**Crystals that contain boron: band gaps**

This table contains 13 crystals that contain boron. Their band gaps were computed with HSE06 in VASP. Relaxation of the crystal structures had been carried out with r2SCAN before these calculations. The mean atomic mass is not a result of the calculations but follows from the chemical formula.

| crystal | mean atomic mass (u) | band gap (eV) |
|---|---|---|
| ScInBN3 (P-3m1) | 35.43 | 0.00 |
| Al3B2Sb3As2 (R3m) | 61.77 | 0.00 |
| HfB2 (P6/mmm) | 66.70 | 0.00 |
| NiPd7B4 (Cm) | 70.57 | 0.00 |
| InBN2 (P3m1) | 38.41 | 0.59 |
| Al2Ga3In4BSb10 (C2) | 97.54 | 0.71 |
| GaB2As2P (P3m1) | 45.36 | 1.32 |
| ScIn2BN4 (P3m1) | 42.68 | 1.66 |
| B2AsP (P-4m2) | 31.88 | 1.81 |
| CuBSe2 (I-42d) | 58.07 | 2.42 |
| CuBO2 (P2_1/c) | 26.59 | 3.16 |
| CrBO3 (R-3c) | 22.16 | 4.10 |
| LiBO2 (P2_1/c) | 12.44 | 7.56 |

As a rule, crystals whose mean atomic mass is higher have a smaller band gap. The tendency is not followed by CuBSe2 and ScInBN3. Although the mean atomic mass of CuBSe2 is higher (58.07 u against 35.43 u), its band gap is larger than that of ScInBN3 (2.42 eV against 0.00 eV). The 3 crystals that contain oxygen have a mean band gap of 4.94 eV, against 0.85 eV for the remaining ones.